This table gives calculated minimum direct gap, electron affinity and ionisation energy for 9 films with (10-10) faces. All values come from revTPSS calculations that we run in VASP. The calculations use crystal structures that we relax beforehand with PBEsol.

```
crystal                crystal structure                     film  minimum direct gap (eV)  electron affinity (eV)  ionisation energy (eV)
ZnBe3Cd2Te3Se3(10-10)               P31m                    6.1 Å                     2.29                     3.5                     5.7
HgS(10-10)                        P6_3mc                    3.6 Å                     1.01                     4.1                     5.1
AlN(10-10)                      wurtzite                   10.8 Å                     2.89                     2.9                     5.7
BeO(10-10)                      wurtzite                    9.3 Å                     5.96                     1.2                     7.1
Cd3Te2Se(10-10)                        –  12 Å, Se at the surface                     1.39                     4.1                     5.5
Si(10-10)                       P6_3/mmc         16.6 Å, H-capped                     0.58                     4.0                     4.5
CdS(10-10)                      wurtzite                   14.3 Å                     1.55                     4.4                     5.9
GeC(10-10)                      wurtzite         14.0 Å, H-capped                     2.43                     1.9                     4.4
Cd3Te2S(10-10)                         –   12 Å, S at the surface                     1.29                     4.2                     5.5
```

The minimum direct gap ranges from 0.58 eV for Si(10-10) up to 5.96 eV for BeO(10-10). Crystals with a larger electron affinity tend to have a smaller minimum direct gap. Compared with Si(10-10), CdS(10-10) goes against the trend. It has a larger electron affinity, 4.4 eV instead of 4.0 eV, and still its minimum direct gap of 1.55 eV is larger than the 0.58 eV of Si(10-10).